Calculated lattice parameter a and density for crystals of space group P6_3/mmc that contain tellurium

The table below lists lattice parameter a and density for 9 crystals of space group P6_3/mmc that contain tellurium. These are calculated values, obtained with LDA using SIESTA 5.4.2.

| crystal | a (Å) | density (g/cm³) |
|---|---|---|
| NaLiTe2 | 4.693 | 4.49 |
| GaTe | 4.048 | 5.60 |
| ZnTe | 4.527 | 5.85 |
| PbTe | 5.407 | 6.79 |
| VTe2 | 3.534 | 7.09 |
| Cr2SbTe2 | 3.839 | 7.10 |
| MoTe2 | 3.497 | 7.98 |
| HfTe2 | 3.831 | 8.42 |
| WTe2 | 3.500 | 10.01 |

On the whole, the lattice parameter a goes down as the density goes up: where the density is higher, the lattice parameter a is usually smaller. PbTe goes against this. Its density is higher than that of GaTe (6.79 g/cm³ against 5.60 g/cm³), yet its lattice parameter a is larger (5.407 Å against 4.048 Å). PbTe has the largest lattice parameter a, at 5.407 Å, while MoTe2 has the smallest, at 3.497 Å.